# Results for crystals of two elements: elastic constant C12, density and Young's modulus

The table lists the elastic constant C12, density and Young's modulus of 13 crystals of two elements, calculated with PET-OMAD-S in UPET 0.3.1.

| crystal | C12 (GPa) | density (g/cm³) | Young's modulus (GPa) |
|---|---|---|---|
| SiSn (P-6m2) | 43.27 | 4.5 | 75.8 |
| Pd5Mo (P-62m) | 177.91 | 12.0 | 195.2 |
| SiGe (wurtzite) | 50.17 | 3.9 | 117.5 |
| LaN (rock salt) | 136.29 | 6.9 | 142.3 |
| SiC (rock salt) | 122.39 | 4.0 | 622.7 |
| LuAl2 (cubic Laves) | 43.19 | 6.7 | 141.5 |
| ScPd (CsCl type) | 96.53 | 7.2 | 98.8 |
| HfAl3 (I4/mmm) | 83.71 | 6.4 | 192.6 |
| TiNb (CsCl type) | 115.45 | 7.0 | 6.0 |
| ScS (rock salt) | 23.76 | 3.8 | 147.7 |
| NaPb (P4/mmm) | 18.18 | 7.0 | 32.5 |
| V2O3 (R-3m) | 190.04 | 2.8 | 63.5 |
| OsTe2 (Pa-3) | 68.02 | 11.2 | 203.2 |

Within this set of crystals, the elastic constant C12 cannot be inferred from the Young's modulus, since no clear connection between the two is present.